## Band gaps of crystals that contain silicon from calculation

I ran LDA+U calculations in GPAW 26.7.0 for 10 crystals that contain silicon, and the table gives the band gaps that came out of them. The geometries were fixed in advance by a relaxation with PBEsol, and these calculations used them as they were. I did not calculate the mean atomic mass. It comes directly from the chemical formula.

| crystal | mean atomic mass (u) | band gap (eV) |
|---|---|---|
| VSiN2F2 (Pm) | 24.2 | 1.383 |
| AlCuSi2O6 (C2/c) | 24.3 | 3.002 |
| CuSiO3 (R3c) | 27.9 | 0.000 |
| ZnSiO3 (R3c) | 28.3 | 3.723 |
| GaCuSi2O6 (C2/c) | 28.5 | 2.471 |
| InCuSi2O6 (C2/c) | 33.1 | 1.627 |
| CdSiO3 (R-3c) | 37.7 | 2.568 |
| Cu4SiSnO8 (I-4) | 37.8 | 0.612 |
| ZrHfSi2O8 (C222) | 37.8 | 3.431 |
| Cd4SiSnO8 (I-4) | 51.7 | 0.907 |

As far as this table goes, the band gap does not follow the mean atomic mass in any recognisable way. The series AlCuSi2O6 3.002 eV, GaCuSi2O6 2.471 eV, InCuSi2O6 1.627 eV differs in a single element, taken from successive rows of one group, and the band gap shrinks from each member to the next.